Here we collect calculated values of the band gap and surface energy for 12 films with (010) faces that contain phosphorus. Every value comes from r2SCAN calculations run in GPAW.

| crystal | crystal structure | film | band gap (eV) | surface energy (J/m²) |
|---|---|---|---|---|
| In3SbAsP(010) | Cm | 8.7 Å | 1.28 | 0.53 |
| AlIn2P3(010) | Cc | 10.5 Å | 1.86 | 0.72 |
| HgP4(010) | P2_1/c | 10.4 Å | 0.70 | 0.72 |
| ZnSnAsP(010) | Cc | 8.1 Å | 0.82 | 0.73 |
| Al2In3As3P2(010) | Cm | 6.2 Å | 0.87 | 0.78 |
| CdP2(010) | Pna2_1 | 8.2 Å | 0.88 | 0.80 |
| ZnSiAsP(010) | Cc | 11.6 Å | 0.99 | 0.87 |
| ZnP2(010) | Pna2_1 | 10.2 Å | 0.00 | 1.27 |
| MoP2(010) | Cmc2_1 | 22.3 Å | 0.00 | 1.36 |
| Nb2As3P(010) | Cm | 8.3 Å | 0.00 | 1.71 |
| TaNbAsP(010) | Imm2 | 6.8 Å | 0.00 | 2.57 |
| TaNbP2(010) | Imm2 | 5.0 Å | 0.00 | 2.88 |

There is a tendency, rather than a strict rule, for a larger band gap to accompany a lower surface energy. Compare ZnSiAsP(010) with HgP4(010). The band gap is 0.99 eV for ZnSiAsP(010) and 0.70 eV for HgP4(010), so ZnSiAsP(010) has the larger band gap, but its surface energy is higher: 0.87 J/m² against 0.72 J/m². Of the crystals in the table, 3 contain indium. Their band gap averages 1.34 eV, against 0.38 eV for the others.